Formation energy, minimum optical phonon frequency and maximum zone-centre phonon frequency without LO shift computed for crystals that contain magnesium

Here are 14 crystals that contain magnesium with their formation energy, minimum optical phonon frequency and maximum zone-centre phonon frequency without LO shift. The values were calculated with MACE-MPA-0, using MACE.

```json
[
  {"crystal": "Mg4ZnO5", "structure": "C2/m", "formation energy (eV/atom)": -2.556, "min. optical phonon at Γ (cm⁻¹)": 136.02, "max. phonon at Γ, no LO shift (cm⁻¹)": 545.9},
  {"crystal": "LaMgScO4", "structure": "I4mm", "formation energy (eV/atom)": -3.106, "min. optical phonon at Γ (cm⁻¹)": -215.60, "max. phonon at Γ, no LO shift (cm⁻¹)": 753.5},
  {"crystal": "Mg2PbP2", "structure": "P-4m2", "formation energy (eV/atom)": -0.277, "min. optical phonon at Γ (cm⁻¹)": 68.46, "max. phonon at Γ, no LO shift (cm⁻¹)": 247.1},
  {"crystal": "Mg4HgSe2S3", "structure": "R3m", "formation energy (eV/atom)": -1.108, "min. optical phonon at Γ (cm⁻¹)": 22.48, "max. phonon at Γ, no LO shift (cm⁻¹)": 360.5},
  {"crystal": "MgCdSe2", "structure": "P3m1", "formation energy (eV/atom)": -0.947, "min. optical phonon at Γ (cm⁻¹)": 46.82, "max. phonon at Γ, no LO shift (cm⁻¹)": 250.9},
  {"crystal": "MgTiPd2", "structure": "P4/mmm", "formation energy (eV/atom)": -0.641, "min. optical phonon at Γ (cm⁻¹)": 84.36, "max. phonon at Γ, no LO shift (cm⁻¹)": 249.2},
  {"crystal": "MgHf2O5", "structure": "Cmcm", "formation energy (eV/atom)": -3.485, "min. optical phonon at Γ (cm⁻¹)": 61.39, "max. phonon at Γ, no LO shift (cm⁻¹)": 682.0},
  {"crystal": "Mg4CdO5", "structure": "R-3m", "formation energy (eV/atom)": -2.466, "min. optical phonon at Γ (cm⁻¹)": 90.18, "max. phonon at Γ, no LO shift (cm⁻¹)": 573.5},
  {"crystal": "Mg2CdSnO4", "structure": "Imm2", "formation energy (eV/atom)": -1.781, "min. optical phonon at Γ (cm⁻¹)": 47.75, "max. phonon at Γ, no LO shift (cm⁻¹)": 560.5},
  {"crystal": "MgCu7O8", "structure": "Pm", "formation energy (eV/atom)": -0.824, "min. optical phonon at Γ (cm⁻¹)": 41.05, "max. phonon at Γ, no LO shift (cm⁻¹)": 533.5},
  {"crystal": "Mg2TiSnO6", "structure": "Pmm2", "formation energy (eV/atom)": -2.386, "min. optical phonon at Γ (cm⁻¹)": -121.77, "max. phonon at Γ, no LO shift (cm⁻¹)": 860.1},
  {"crystal": "MgCdAs2O7", "structure": "C2", "formation energy (eV/atom)": -1.683, "min. optical phonon at Γ (cm⁻¹)": -64.47, "max. phonon at Γ, no LO shift (cm⁻¹)": 866.0},
  {"crystal": "MgMnSeS", "structure": "R3m", "formation energy (eV/atom)": -0.880, "min. optical phonon at Γ (cm⁻¹)": 98.32, "max. phonon at Γ, no LO shift (cm⁻¹)": 251.4},
  {"crystal": "Lu2MgSnO6", "structure": "P4/mmm", "formation energy (eV/atom)": -2.484, "min. optical phonon at Γ (cm⁻¹)": -240.79, "max. phonon at Γ, no LO shift (cm⁻¹)": 910.8}
]
```

There is a tendency for a higher maximum zone-centre phonon frequency without LO shift to go with a lower formation energy. It is a tendency, not a strict rule. Compare MgCdAs2O7 with Mg4ZnO5: the maximum zone-centre phonon frequency without LO shift is 866.0 cm⁻¹ for MgCdAs2O7 and 545.9 cm⁻¹ for Mg4ZnO5, so MgCdAs2O7 has the higher maximum zone-centre phonon frequency without LO shift. Even so, its formation energy of -1.683 eV/atom is higher than the -2.556 eV/atom of Mg4ZnO5.

A further case is Lu2MgSnO6 compared with MgHf2O5. Its maximum zone-centre phonon frequency without LO shift is higher, 910.8 cm⁻¹ rather than 682.0 cm⁻¹, while its formation energy is higher, -2.484 eV/atom rather than -3.485 eV/atom. The 9 crystals that contain oxygen have a mean formation energy of -2.308 eV/atom, the others one of -0.771 eV/atom. The formation energy ranges from -3.485 eV/atom for MgHf2O5 up to -0.277 eV/atom for Mg2PbP2. A negative number in the frequency column should be read as an imaginary frequency. Where one appears, the structure cannot be stable in this form.